Calculated volume per atom, shear modulus and bulk modulus for 10 crystals of space group C2/m are given in the table. The calculations used PET-OMat-S as implemented in UPET 0.3.1.

| crystal | volume per atom (Å³) | shear modulus (GPa) | bulk modulus (GPa) |
|---|---|---|---|
| Ni2BC | 8.229 | 70.5 | 216.35 |
| LiFePd2O4 | 11.282 | 60.6 | 105.12 |
| Mn2FeCo5 | 11.478 | 74.0 | 161.74 |
| ZrHf2CrC4 | 11.733 | 144.4 | 220.68 |
| Fe6Co4NiPt | 11.980 | 54.3 | 169.64 |
| Zr3HfN4 | 12.021 | 130.3 | 239.67 |
| Al7Co | 15.085 | 32.0 | 95.51 |
| Al8PtRh2Ru | 17.208 | 64.0 | 128.21 |
| LiMgAgTe2 | 29.498 | 11.3 | 29.06 |
| Sn5Te4Se | 31.802 | 19.8 | 39.88 |

On the whole, the bulk modulus follows the shear modulus: where the shear modulus is higher, the bulk modulus is usually higher too. An exception is Al8PtRh2Ru: its shear modulus (64.0 GPa) is higher than that of Fe6Co4NiPt (54.3 GPa), yet its bulk modulus (128.21 GPa) is lower than that of Fe6Co4NiPt (169.64 GPa).